**Point defects in crystals that contain oxygen and their calculated maximum atomic spin moment and gap between filled and empty levels**

The table summarizes the maximum atomic spin moment and gap between filled and empty levels computed for 8 point defects in crystals that contain oxygen, using the DD-RSH-CAM method as implemented in the unnamed plane-wave code. The crystal structures had been relaxed beforehand with r2SCAN.

```
crystal    crystal structure                                      defect  max. spin moment of an atom (μB)  gap between filled and empty levels (eV)
Sr2NbAlO6              Fm-3m                  Zn-doped, cell of 40 atoms                              0.17                                      0.00
HfNb3O6                  R-3                  La-doped, cell of 40 atoms                              0.18                                      1.01
BaO2                  I4/mmm                  Si-doped, cell of 24 atoms                              0.18                                      2.87
Al2O3                   C2/m                  Pb-doped, cell of 40 atoms                              0.20                                      3.13
Na3InP2O8               C2/m  Na vacancy (6-fold site), cell of 41 atoms                              0.31                                      0.48
SrSiO3                  C2/c                  Sb-doped, cell of 30 atoms                              0.33                                      4.66
ZrO2                  P2_1/c                  Mo-doped, cell of 24 atoms                              1.32                                      4.47
LaAlO3                  R-3c                  Cu-doped, cell of 70 atoms                              1.41                                      5.03
```

Crystals with a larger gap between filled and empty levels tend to show a larger maximum atomic spin moment as well. An exception is provided by Si-doped BaO2 and the Na vacancy in Na3InP2O8: Si-doped BaO2 has the larger gap between filled and empty levels (2.87 eV against 0.48 eV), yet its maximum atomic spin moment is smaller (0.18 μB against 0.31 μB). The upper end of the maximum atomic spin moment range is occupied by Cu-doped LaAlO3 (1.41 μB) and the lower end by Zn-doped Sr2NbAlO6 (0.17 μB).